Here I collect 16 crystals that contain oxygen and give their mean nearest-neighbour distance, formation energy and band gap, each calculated with PBE using VASP 6.6.1.

<table>
<tr><th>crystal</th><th>structure</th><th>mean nearest-neighbour distance (Å)</th><th>formation energy (eV/atom)</th><th>band gap (eV)</th></tr>
<tr><td>LiTe2O6</td><td>Fd-3m</td><td>2.12</td><td>−0.99</td><td>0.00</td></tr>
<tr><td>BaSrCuO3</td><td>C2/m</td><td>2.20</td><td>−2.01</td><td>0.00</td></tr>
<tr><td>BeAg4O6</td><td>R-3m</td><td>1.98</td><td>−0.42</td><td>0.00</td></tr>
<tr><td>MgZnHg2O4</td><td>Pmmm</td><td>2.32</td><td>−0.87</td><td>0.00</td></tr>
<tr><td>CaV2PbO6</td><td>P4/mmm</td><td>2.07</td><td>−2.31</td><td>0.00</td></tr>
<tr><td>Ca3PbO</td><td>Pm-3m</td><td>2.64</td><td>−1.56</td><td>0.00</td></tr>
<tr><td>LaYV2O6</td><td>P4/mmm</td><td>2.09</td><td>−2.78</td><td>0.00</td></tr>
<tr><td>Ba2Sc3Au3O8</td><td>R32</td><td>2.10</td><td>−1.83</td><td>0.38</td></tr>
<tr><td>FeI3O9</td><td>P6_3</td><td>1.85</td><td>−0.52</td><td>0.80</td></tr>
<tr><td>Zn2Ga2O5</td><td>P6_3/mmc</td><td>1.98</td><td>−1.62</td><td>1.00</td></tr>
<tr><td>TaCrO4</td><td>Cmcm</td><td>1.88</td><td>−2.34</td><td>1.27</td></tr>
<tr><td>NaLuTi2O6</td><td>Amm2</td><td>1.96</td><td>−2.98</td><td>2.49</td></tr>
<tr><td>ScInO3</td><td>Pna2_1</td><td>2.11</td><td>−2.49</td><td>2.51</td></tr>
<tr><td>ZrHf2TiO8</td><td>Amm2</td><td>2.00</td><td>−3.32</td><td>2.75</td></tr>
<tr><td>Y3NbO7</td><td>Cmcm</td><td>2.10</td><td>−3.36</td><td>2.88</td></tr>
<tr><td>La2ZnSnO6</td><td>R-3</td><td>2.14</td><td>−2.50</td><td>2.89</td></tr>
</table>

As a tendency, the formation energy falls as the band gap rises in this table. Zn2Ga2O5 and LaYV2O6 go against this: with 1.00 eV against 0.00 eV, Zn2Ga2O5 has the larger band gap, while its formation energy (−1.62 eV/atom) is higher than that of LaYV2O6 (−2.78 eV/atom).

With PBE, the calculated band gaps usually come out smaller than the measured values.